### Exercise: elastic constant C44 and minimum optical phonon frequency across crystals that contain zirconium

The table below lists the calculated elastic constant C44 and minimum optical phonon frequency of 7 crystals that contain zirconium, obtained with MACE-MPA-0 in MACE.

```
crystal     structure  C44 (GPa)  min. optical phonon at Γ (cm⁻¹)
ZrAlN            P31m       40.5                            115.4
Zr6TiTe2        P-62m       56.4                             70.0
ZrMoCS          P-6m2       66.2                             61.4
ZrSn3S8          R-3m       19.7                             52.5
Zr4AlC3      P6_3/mmc      125.4                             48.9
BaZrAl4Au4       P4mm       28.8                             36.5
Ba2ZrPbO6       Fm-3m       61.6                           -110.4
```

For this set, knowing elastic constant C44 tells us little about minimum optical phonon frequency. Of all entries, Zr4AlC3 shows the highest elastic constant C44 (125.4 GPa), while ZrSn3S8 shows the lowest (19.7 GPa).

Look at the sign of each phonon frequency in the table. A negative sign indicates an imaginary frequency, and this means the structure is unstable in the present form.